The table lists the gap between filled and empty levels, outward shift of the neighbours, defect formation energy and maximum shift of a host atom of 10 point defects in crystals that contain titanium, calculated with PBEsol in VASP 6.6.1.

\begin{tabular}{lrrrrrr}
\hline
crystal & crystal structure & defect & gap between filled and empty levels (eV) & mean outward shift of neighbours (Å) & defect formation energy (eV) & max. shift of a host atom (Å) \\
\hline
TiCoSb & half-Heusler & Ti vacancy, cell of 23 atoms & 0.0 & 0.02 & 4.048 & 0.0 \\
TiPtSn & half-Heusler & Ti-on-Pt antisite, cell of 24 atoms & 0.0 & 0.03 & 4.473 & 0.1 \\
TiSnPb2O6 & P4mm & Sn-on-Pb antisite (12-fold site), cell of 30 atoms & 1.3 & -0.01 & 0.249 & 0.1 \\
ZrHf2TiO8 & Cmmm & O vacancy (next to 2 Hf and 1 Ti), cell of 23 atoms & 0.2 & -0.05 & 6.733 & 0.2 \\
Ti2Si3C5 & R3m & Ti vacancy (site 1 of 2), cell of 39 atoms & 0.3 & 0.08 & 7.339 & 0.2 \\
Zr2HfTiO8 & I-42m & O vacancy (4-fold site), cell of 23 atoms & 0.5 & -0.14 & 5.774 & 0.2 \\
SrTiO3 & I4/mcm & Sr vacancy, cell of 39 atoms & 0.0 & 0.08 & 8.751 & 0.2 \\
TiS2 & Fd-3m & Ti vacancy, cell of 23 atoms & 0.0 & 0.05 & 3.318 & 0.4 \\
ZrTi3O8 & C222 & Ti vacancy (site 2 of 2), cell of 35 atoms & 0.0 & 0.23 & 15.607 & 0.6 \\
TiSn3S8 & R-3m & Sn vacancy, cell of 23 atoms & 0.8 & -0.17 & 1.918 & 0.9 \\
\hline
\end{tabular}

Averaged over the 3 crystals that contain tin, the gap between filled and empty levels is 0.7 eV, against 0.1 eV for the others. Crystals with a larger gap between filled and empty levels mostly have a smaller outward shift of the neighbours.

The Ti vacancy in Ti2Si3C5 and the Ti vacancy in TiCoSb run against this: the Ti vacancy in Ti2Si3C5 has the larger gap between filled and empty levels (0.3 eV against 0.0 eV), yet its outward shift of the neighbours is larger (0.08 Å against 0.02 Å). One more counterexample is given by the Sn-on-Pb antisite in TiSnPb2O6 and the O vacancy in Zr2HfTiO8. The gap between filled and empty levels of the Sn-on-Pb antisite in TiSnPb2O6, 1.3 eV, is larger than the 0.5 eV of the O vacancy in Zr2HfTiO8, yet the outward shift of the neighbours of the Sn-on-Pb antisite in TiSnPb2O6, −0.01 Å, is larger than the −0.14 Å of the O vacancy in Zr2HfTiO8.